### Silicon-doped crystals: maximum gap near the Fermi level and substitution energy

Consider 8 silicon-doped crystals. For each of them, maximum gap near the Fermi level and substitution energy were calculated with PBE+D3(BJ), using VASP, and the results are collected in the table.

```
crystal   crystal structure                                                                defect  max. gap near the Fermi level (eV)  substitution energy (eV)
GaInS2                  R3m                                            Si-doped, cell of 28 atoms                               0.815                      1.76
Ga8Se5S3               P3m1                                            Si-doped, cell of 48 atoms                               0.811                      1.69
Ga2SeS                 P3m1                                            Si-doped, cell of 32 atoms                               0.797                      1.60
Ga4Se3S                P3m1                                            Si-doped, cell of 32 atoms                               0.770                      1.59
GaSe               P6_3/mmc  Si-doped, −0.8% biaxial strain in the (0001) plane, cell of 32 atoms                               0.737                      1.60
InS                P6_3/mmc                                            Si-doped, cell of 32 atoms                               0.611                      1.28
Ga3InSe4               P3m1                                            Si-doped, cell of 32 atoms                               0.320                      1.60
GaInSe2               P-6m2                                            Si-doped, cell of 32 atoms                               0.229                      1.56
```

Reading down the column, Si-doped GaInS2 has the highest substitution energy, 1.76 eV, and Si-doped InS the lowest, 1.28 eV. If the rows are compared pairwise, the one with the larger maximum gap near the Fermi level usually also has the higher substitution energy. Si-doped Ga4Se3S runs against this trend. Its maximum gap near the Fermi level is larger than that of Si-doped Ga3InSe4 (0.770 eV against 0.320 eV), yet its substitution energy is lower (1.59 eV against 1.60 eV).